## Calculated electron affinity and minimum direct gap for films that contain sodium

Computed values of the electron affinity and minimum direct gap are given for 18 films that contain sodium. We used HSE06@PBE within GPAW. We used structures relaxed previously with PBEsol.

| crystal | crystal structure | film | electron affinity (eV) | minimum direct gap (eV) |
|---|---|---|---|---|
| NaClO3(001) | P2_1/m | 18.7 Å | 1.1 | 6.806 |
| Na3YCl6(11-20) | R-3 | 10.5 Å | 2.1 | 5.929 |
| Na5Br2Cl3(100) | C2/m | 18.2 Å | 1.7 | 5.659 |
| Na4H3F(110) | P4/mmm | 7.1 Å | 0.7 | 4.360 |
| Na2ZnGeO4(010) | C222_1 | 7.7 Å | 2.3 | 3.926 |
| NaLi2H3(10-10) | P-3m1 | 10.5 Å | 1.2 | 3.408 |
| NaLaO2(001) | I4_1/amd | 8.5 Å | 1.1 | 3.302 |
| Na2O(111) | antifluorite | 19.2 Å | 1.3 | 3.060 |
| Na2Li2TeSe(11-20) | R3m | 9.4 Å | 2.0 | 2.980 |
| Na2AgH3S3(100) | – | 11 Å, Ag at the surface | 3.6 | 2.914 |
| Na2S(001) | Pnma | 16.6 Å | 1.8 | 2.906 |
| NaLiS2(010) | C2/m | 11.4 Å | 3.2 | 2.488 |
| NaLiAl2Se4(010) | C222_1 | 9.6 Å | 3.0 | 2.060 |
| NaLaCd4P4(100) | P2/m | 7.0 Å | 2.9 | 1.686 |
| NaBiS2(010) | Fdd2 | 11.6 Å | 3.8 | 1.358 |
| Na3AlGeSe(010) | Ima2 | 20.6 Å | 1.9 | 1.194 |
| NaLiSb2Se4(010) | Cm | 5.7 Å | 4.1 | 1.074 |
| NaZnAs(100) | P4/nmm | 10.3 Å | 3.3 | 0.822 |

The minimum direct gap reaches its maximum of 6.806 eV for NaClO3(001). Its minimum, 0.822 eV, belongs to NaZnAs(100). Crystals with a larger minimum direct gap tend to have a smaller electron affinity. The trend is not strict. An exception appears for Na2AgH3S3(100) and Na3AlGeSe(010). Their minimum direct gaps are 2.914 eV and 1.194 eV, so the minimum direct gap of Na2AgH3S3(100) is larger. Their electron affinities are 3.6 eV and 1.9 eV, so the electron affinity of Na2AgH3S3(100) is larger.